Below are the volume per atom and density of states at the Fermi level of 6 crystals of space group P4mm that contain germanium. The values come from PBEsol calculations done in GPAW 26.7.0, not from measurement.

| crystal | volume per atom (Å³) | DOS at the Fermi level (states/eV per atom) |
|---|---|---|
| WMoSi3Ge | 13.75 | 0.104 |
| VWSi3Ge | 13.42 | 0.326 |
| Mn2AlGaGe2 | 14.51 | 0.637 |
| PdPtGe2 | 15.57 | 0.157 |
| RuWSi3Ge | 13.60 | 0.445 |
| TaWSi3Ge | 14.29 | 0.223 |

The largest volume per atom belongs to PdPtGe2, at 15.57 Å³. The smallest belongs to VWSi3Ge, at 13.42 Å³. For these crystals, knowing the density of states at the Fermi level tells you little about the volume per atom.

Calculations of this kind do not show whether all of these crystals can be made, and some of them exist only on paper.